Here I report calculated effective electron mass and density for 14 crystals of space group Pm. All values come from rev-vdW-DF2 calculations carried out in VASP.

```
crystal       electron mass (mₑ)  density (g/cm³)
Li2C2SN2O                   1.72              1.6
MoSiAs2O8                   1.69              3.8
Ge3SnAsS2Cl                 0.39              4.5
Ge7SnSe6S2                  0.24              5.2
Ge3SnTeSe2S                 0.24              5.4
WMo3O12                     0.89              5.4
Ge7SnTe2Se5S                0.23              5.5
Ge4TeSe3                    0.23              5.5
Sn8Te2Se5S                  0.21              6.0
Ge3PbTe2SeS                 0.27              6.2
WMo3Se4S4                   0.65              6.6
Mo4Te4SeS3                  0.59              6.7
Mo4Te6SeS                   0.55              7.3
WMo3Te3Se3S2                0.63              7.4
```

In terms of effective electron mass, Li2C2SN2O (1.72 mₑ) and Sn8Te2Se5S (0.21 mₑ) mark the two ends of the set. No consistent trend links the effective electron mass to the density among these crystals. The mean effective electron mass is 1.43 mₑ for the 3 crystals that contain oxygen and 0.38 mₑ for those that do not.